Point defects in crystals that contain titanium: maximum shift of a host atom and defect formation energy

Below are 10 point defects in crystals that contain titanium with their maximum shift of a host atom and defect formation energy. The values come from calculations with PET-OMat-S, run in UPET.

```json
[
  {"crystal": "Zr3Ti2Al", "crystal structure": "R32", "defect": "Ti-on-Zr antisite, cell of 24 atoms", "max. shift of a host atom (Å)": 0.055, "defect formation energy (eV)": -0.05},
  {"crystal": "TiO2", "crystal structure": "P4_2/mnm", "defect": "H interstitial, cell of 25 atoms", "max. shift of a host atom (Å)": 0.242, "defect formation energy (eV)": 0.02},
  {"crystal": "TiMo", "crystal structure": "Cmmm", "defect": "Ti-on-Mo antisite, cell of 32 atoms", "max. shift of a host atom (Å)": 0.093, "defect formation energy (eV)": 0.03},
  {"crystal": "HfTiBN", "crystal structure": "R3m", "defect": "B vacancy, cell of 27 atoms", "max. shift of a host atom (Å)": 0.124, "defect formation energy (eV)": 0.21},
  {"crystal": "TiSn3S8", "crystal structure": "R-3m", "defect": "S vacancy (next to 3 Sn), cell of 23 atoms", "max. shift of a host atom (Å)": 0.440, "defect formation energy (eV)": 0.94},
  {"crystal": "Ti2CN", "crystal structure": "R-3m", "defect": "H interstitial, cell of 29 atoms", "max. shift of a host atom (Å)": 0.106, "defect formation energy (eV)": 1.38},
  {"crystal": "SrTiSi2", "crystal structure": "Pmc2_1", "defect": "Sr vacancy, cell of 31 atoms", "max. shift of a host atom (Å)": 0.388, "defect formation energy (eV)": 2.05},
  {"crystal": "Zr3Ti3SiGe2", "crystal structure": "P-62m", "defect": "Ti vacancy, cell of 26 atoms", "max. shift of a host atom (Å)": 0.158, "defect formation energy (eV)": 2.63},
  {"crystal": "MgTiS3", "crystal structure": "Cm", "defect": "Mg-on-Ti antisite (site 1 of 2), cell of 30 atoms", "max. shift of a host atom (Å)": 0.181, "defect formation energy (eV)": 2.89},
  {"crystal": "BaTiO3", "crystal structure": "P4mm", "defect": "Ba vacancy, −1% biaxial strain in the (001) plane, cell of 39 atoms", "max. shift of a host atom (Å)": 0.079, "defect formation energy (eV)": 7.72}
]
```

There is no clear link between the maximum shift of a host atom and the defect formation energy here. Defect energies here are for neutral defects. Atoms come from or go to the pure elements.